The table below lists the Debye temperature, maximum zone-centre phonon frequency without LO shift, Poisson's ratio and Young's modulus of 14 crystals of three elements, calculated with PET-OMat-S in UPET.

| crystal | elastic Debye temperature (K) | max. phonon at Γ, no LO shift (cm⁻¹) | Poisson's ratio | Young's modulus (GPa) |
|---|---|---|---|---|
| CdNi4Ge (P-6m2) | 243.4 | 285.7 | 0.4205 | 73.1 |
| LaPd2Ge3 (P6/mmm) | 194.1 | 228.5 | 0.4041 | 54.6 |
| Co2CuAg3 (P2/m) | 237.9 | 211.4 | 0.3816 | 78.9 |
| Cu3Ag3N2 (P-4m2) | 245.2 | 693.3 | 0.3787 | 64.2 |
| SmAgO3 (cubic perovskite) | 327.6 | 716.1 | 0.3768 | 112.4 |
| LaIn2Ni (Cmmm) | 219.2 | 228.9 | 0.3289 | 70.4 |
| CsSnBr3 (cubic perovskite) | 140.2 | 51.7 | 0.3093 | 22.0 |
| GaCo3N (Pm-3m) | 485.6 | 580.4 | 0.3048 | 219.4 |
| Al4CuAg (Cmmm) | 368.6 | 333.1 | 0.2985 | 94.3 |
| Co4WMo (P-6m2) | 434.6 | 392.2 | 0.2843 | 274.3 |
| Al3Bi2As (P3m1) | 236.3 | 333.4 | 0.2563 | 65.5 |
| HfTi2C3 (Immm) | 661.4 | 650.9 | 0.2390 | 383.6 |
| NbW2Si6 (C222) | 549.8 | 417.3 | 0.2277 | 328.9 |
| Sc5AlN6 (C2/m) | 865.5 | 680.7 | 0.2072 | 348.8 |

- Looking down the columns, the crystals with the higher Young's modulus usually also have the higher Debye temperature.
- This does not hold for Co2CuAg3 and Cu3Ag3N2. Although Co2CuAg3 has a higher Young's modulus, 78.9 GPa against 64.2 GPa, its Debye temperature of 237.9 K is lower than the 245.2 K of Cu3Ag3N2.
- The Debye temperature ranges from 140.2 K for CsSnBr3 to 865.5 K for Sc5AlN6.